The table below lists the band gap and mean nearest-neighbour distance of 6 single layers, all calculated with PBE+D2 in Quantum ESPRESSO.

```
crystal  band gap (eV)  mean nearest-neighbour distance (Å)
Sb2Te2S           0.87                               2.8986
MoS2              1.59                               2.4135
MoTe2             1.11                               2.7361
MoTeSe            1.32                               2.6106
MoSe2             1.45                               2.5401
NiO2              1.18                               1.8788
```

The largest band gap in the table belongs to MoS2, at 1.59 eV, and the smallest to Sb2Te2S, at 0.87 eV. There is a tendency, rather than a strict rule, for a larger band gap to accompany a smaller mean nearest-neighbour distance.

Compare MoSe2 with NiO2. The band gap is 1.45 eV for MoSe2 and 1.18 eV for NiO2, so MoSe2 has the larger band gap, but its mean nearest-neighbour distance is larger: 2.5401 Å against 1.8788 Å. The mean band gap is 1.10 eV among the 3 crystals that contain tellurium and 1.41 eV among those that do not.